# Minimum direct gap, minimum optical phonon frequency and effective electron mass of crystals of four elements

Each of the 10 crystals of four elements in the table has its minimum direct gap, minimum optical phonon frequency and effective electron mass listed, as calculated with HSE06 in the unnamed plane-wave code.

| crystal | structure | minimum direct gap (eV) | min. optical phonon at Γ (cm⁻¹) | electron mass (mₑ) |
|---|---|---|---|---|
| TaNbGa2O8 | P2 | 5.1 | 128 | 1.01 |
| YGaCO | P6_3mc | 3.5 | 89 | 0.58 |
| YScCO | P6_3mc | 2.2 | 82 | 0.76 |
| MgSnAsP | R3m | 0.4 | 69 | 0.07 |
| HfZnCu2S4 | I-42m | 2.4 | 67 | 0.63 |
| InSb2BrO4 | P4/mmm | 2.6 | 53 | 0.26 |
| Zn2AlAuTe4 | I-42m | 1.6 | 37 | 0.11 |
| La4TeSO4 | Cmmm | 3.4 | 35 | 0.55 |
| ZnBiAsSe | R3m | 0.6 | 30 | 0.12 |
| Sc2TaN3O | Immm | 1.1 | -293 | 0.25 |

There is a tendency for the minimum direct gap to be larger in crystals whose effective electron mass is larger. YScCO and La4TeSO4 go against this. The effective electron mass is 0.76 mₑ for YScCO and 0.55 mₑ for La4TeSO4, while the minimum direct gap is 2.2 eV for YScCO and 3.4 eV for La4TeSO4, so YScCO has the smaller minimum direct gap despite its larger effective electron mass. A mean minimum direct gap of 3.0 eV holds for the 6 crystals that contain oxygen, compared with 1.2 eV for the others. One point on the frequencies listed: a negative number marks an imaginary frequency, and that means the crystal is not stable in the structure shown. Calculations like these leave open whether every crystal can be made, and a few of them exist only on paper.